These are my PBEsol results from VASP 6.6.1 for 9 crystals of three elements, listing the minimum direct gap and Young's modulus of each.

\begin{tabular}{lrrr}
\hline
crystal & structure & minimum direct gap (eV) & Young's modulus (GPa) \\
\hline
CsNbO3 & P4mm & 2.610 & 81 \\
Mg4Te3Se & Pmm2 & 2.003 & 34 \\
CdP2O6 & P-31m & 4.570 & 231 \\
K4PdPt & R-3m & 0.911 & 18 \\
NaSrP & half-Heusler & 1.804 & 49 \\
K2MgO2 & Immm & 1.137 & 34 \\
Cd4TeSe3 & Pmm2 & 0.322 & 40 \\
HfGeO4 & P4/nbm & 3.975 & 216 \\
NaLi5P2 & P3m1 & 1.631 & 66 \\
\hline
\end{tabular}

The minimum direct gap and the Young's modulus follow each other fairly well: a larger minimum direct gap mostly means a higher Young's modulus, with some exceptions. I'd point to Mg4Te3Se and NaLi5P2 as one exception. The minimum direct gap is 2.003 eV for Mg4Te3Se and 1.631 eV for NaLi5P2, while the Young's modulus is 34 GPa for Mg4Te3Se and 66 GPa for NaLi5P2, so the Young's modulus of Mg4Te3Se is lower despite its larger minimum direct gap.

I get the highest Young's modulus for CdP2O6, 231 GPa, and the lowest Young's modulus for K4PdPt, 18 GPa. The 4 crystals that contain oxygen have a mean Young's modulus of 140 GPa, the others one of 41 GPa.